Listed below are 17 crystals that contain gallium together with their effective electron mass, volume per atom, shear modulus and minimum direct gap, each obtained from an LDA calculation in VASP 6.6.1.

| crystal | structure | electron mass (mₑ) | volume per atom (Å³) | shear modulus (GPa) | minimum direct gap (eV) |
|---|---|---|---|---|---|
| Li3AlGa2O6 | C2/m | 0.494 | 8.295 | 97 | 5.00 |
| ScAl2GaO6 | R3 | 0.492 | 9.347 | 111 | 4.70 |
| YAlGa2N4 | P2/m | 0.386 | 10.275 | 110 | 1.44 |
| Sc3Ga2N5 | C2/m | 0.457 | 10.320 | 136 | 1.36 |
| Sc2AlGaO6 | P-6m2 | 0.576 | 10.400 | 99 | 3.52 |
| GaCuO2 | P6_3/mmc | 0.493 | 10.609 | 67 | 1.88 |
| ScAl4GaN6 | P3m1 | 0.961 | 10.985 | 90 | 2.97 |
| GaN | wurtzite | 0.191 | 11.091 | 113 | 2.11 |
| ScGaCu2O4 | P-3m1 | 0.491 | 11.428 | 53 | 1.75 |
| GaInCu2O4 | P2/m | 0.492 | 11.908 | 50 | 0.81 |
| Ba2ScGaO4F2 | I4/mmm | 0.497 | 13.022 | 81 | 3.53 |
| Ga2CS | P3m1 | 0.383 | 15.420 | 61 | 1.41 |
| GaBSbP | P3m1 | 0.358 | 18.616 | 68 | 0.87 |
| AlGa4P5 | R3m | 0.379 | 19.741 | 54 | 1.74 |
| Al2Ga2InP5 | Imm2 | 0.343 | 20.818 | 46 | 1.38 |
| Ga4Sb2AsP | I-4 | 0.036 | 24.029 | 41 | 0.56 |
| Mg2GaAgTe4 | I-42m | 0.119 | 30.682 | 15 | 1.20 |

On balance, a larger volume per atom goes with a lower shear modulus in this set. GaN and Li3AlGa2O6 illustrate an exception: the volume per atom of GaN (11.091 Å³) is larger than that of Li3AlGa2O6 (8.295 Å³), but the shear modulus of GaN (113 GPa) is higher than that of Li3AlGa2O6 (97 GPa). Another exception is found in GaBSbP and ScGaCu2O4. Although GaBSbP has the larger volume per atom, at 18.616 Å³ compared with 11.428 Å³, its shear modulus is higher, being 68 GPa against 53 GPa for ScGaCu2O4. Calculations of this sort leave open whether each of these crystals can be made. Some have so far existed only on paper.